For 7 crystals of space group P2/m that contain chlorine, the table gives the band gap, volume per atom and lattice parameter b as calculated in GPAW at the PBE level.

```
crystal,band gap (eV),volume per atom (Å³),b (Å)
Cs5RbCl6,5.0,36.14,4.164
Y4AsClO4,0.9,17.34,3.848
GaCdS2Cl,0.7,24.03,3.543
Ti4HCl,0.0,14.32,3.012
GaHgS2Cl,0.6,25.07,3.559
K6BrCl5,4.7,32.91,4.531
ZnGaS2Cl,0.8,21.28,3.524
```

The band gap is largest for Cs5RbCl6, at 5.0 eV, and smallest for Ti4HCl, at 0.0 eV. The band gap and the lattice parameter b tend to rise together: a larger band gap usually comes with a larger lattice parameter b.

The tendency does not hold for ZnGaS2Cl and GaHgS2Cl. Although ZnGaS2Cl has a larger band gap (0.8 eV against 0.6 eV), its lattice parameter b of 3.524 Å is smaller than the 3.559 Å of GaHgS2Cl. For the 3 entries that contain sulfur, the mean band gap comes to 0.7 eV. The other entries average 2.6 eV.

PBE usually gives volumes slightly larger than measured, and so densities slightly too low.